### Crystals that contain bismuth: calculated effective electron mass and band gap

Using GPAW with PBEsol, I obtained effective electron mass and band gap for 8 crystals that contain bismuth. These are listed in the table. For the structures, I used those obtained earlier by relaxation with r2SCAN. The mean atomic mass is given by the formula and was not part of the calculations.

| crystal | structure | mean atomic mass (u) | electron mass (mₑ) | band gap (eV) |
|---|---|---|---|---|
| BiBrO | Pnma | 102 | 0.56 | 2.6 |
| BiVO4 | I4_1/amd | 54 | 1.15 | 2.5 |
| TaPb2BiO6 | Pmm2 | 90 | 0.56 | 1.3 |
| NbPb2BiO6 | I4/m | 81 | 0.41 | 1.2 |
| Y2Mg3Bi4 | P-43m | 121 | 0.14 | 0.9 |
| NaBiTe2 | Fdd2 | 122 | 0.20 | 0.8 |
| AlCoBi2O6 | R3 | 60 | 0.90 | 0.7 |
| NaBiTe2 | I4_1/amd | 122 | 0.06 | 0.4 |

Of all the crystals, BiVO4 has the largest effective electron mass, at 1.15 mₑ, and NaBiTe2 (I4_1/amd) has the smallest, at 0.06 mₑ. The effective electron mass and the mean atomic mass tend to move in opposite directions: a larger effective electron mass usually comes with a lower mean atomic mass. An exception is BiBrO: its effective electron mass (0.56 mₑ) is larger than that of NbPb2BiO6 (0.41 mₑ), yet its mean atomic mass (102 u) is higher than that of NbPb2BiO6 (81 u).